## Data for crystals that contain gold: density and elastic constant C44

Calculations with PET-OMat-S in UPET 0.3.1 were performed for 8 crystals that contain gold, and the resulting density and elastic constant C44 are collected in the table below.

| crystal | structure | density (g/cm³) | C44 (GPa) |
|---|---|---|---|
| MnAuSi | half-Heusler | 8.57 | 35 |
| Al2CoAu | Heusler | 9.15 | 62 |
| AuPd5Sn6 | P-3m1 | 9.42 | 46 |
| YMgInAu | F-43m | 7.89 | 26 |
| NiAu4 | Im-3m | 14.45 | 50 |
| CuAgAu2 | Heusler | 14.20 | 39 |
| AlAuS2 | P6_3/mmc | 6.01 | 2 |
| InAuTe2 | R3m | 6.75 | 7 |

For most entries, a higher elastic constant C44 is accompanied by a higher density. This does not hold for Al2CoAu and CuAgAu2. The elastic constant C44 of Al2CoAu is higher (62 GPa against 39 GPa), but its density is lower (9.15 g/cm³ against 14.20 g/cm³). The lowest density is obtained for AlAuS2, with 6.01 g/cm³, and the highest for NiAu4, with 14.45 g/cm³.